For 11 point defects in crystals that contain sulfur, the table gives the outward shift of the neighbours and density of states near the Fermi level. These are calculated values, obtained with PBE+D3(BJ) in VASP 6.6.1.

```
crystal	crystal structure	defect	mean outward shift of neighbours (Å)	DOS within 0.4 eV of the Fermi level (states/eV per atom)
NbW2MoS8	P-6m2	S vacancy (site 2 of 4), cell of 35 atoms	0.1	0.213
NbW3Se4S4	Pm	S-on-W antisite (site 1 of 3), cell of 24 atoms	0.0	0.388
NbMo3S8	P-6m2	Mo vacancy (site 1 of 2), cell of 35 atoms	0.1	0.409
ScNbSe2S2	P3m1	Sc vacancy, cell of 23 atoms	-0.1	0.652
Bi4SeS	P-3m1	Bi vacancy (next to 3 Bi and 3 S), cell of 35 atoms	-0.2	0.407
NbW3SeS7	P3m1	S vacancy (site 4 of 7), cell of 35 atoms	0.1	0.195
ReMoSn2S8	P3m1	S vacancy (site 7 of 8), cell of 35 atoms	0.0	0.326
TaNbPdS6	Cm	S vacancy (site 1 of 6), cell of 26 atoms	0.1	0.275
TaMoSeS3	P3m1	S vacancy (site 3 of 3), cell of 23 atoms	0.2	0.236
PtSnSe3S	P3m1	Sn-on-Se antisite (site 3 of 3), cell of 24 atoms	0.0	0.338
TaS2	R-3m	S vacancy (site 1 of 2), cell of 23 atoms	0.0	0.445
```

There is a general tendency for a higher density of states near the Fermi level to go with a smaller outward shift of the neighbours. Do not expect it to hold for every pair. A case that breaks the pattern is the Mo vacancy in NbMo3S8. Its density of states near the Fermi level of 0.409 states/eV per atom is higher than the 0.326 states/eV per atom of the S vacancy in ReMoSn2S8, and yet its outward shift of the neighbours, at 0.1 Å, is larger than the 0.0 Å of the S vacancy in ReMoSn2S8. The Mo vacancy in NbMo3S8 and the Bi vacancy in Bi4SeS have nearly the same density of states near the Fermi level (0.409 states/eV per atom and 0.407 states/eV per atom), but their outward shifts of the neighbours differ clearly: 0.1 Å against -0.2 Å. The density of states near the Fermi level spans a range from 0.195 states/eV per atom for the S vacancy in NbW3SeS7 up to 0.652 states/eV per atom for the Sc vacancy in ScNbSe2S2, which mark the lowest and highest values in the set. Among these crystals, 3 contain tungsten. Their mean density of states near the Fermi level is 0.265 states/eV per atom, while the rest have a mean density of states near the Fermi level of 0.386 states/eV per atom.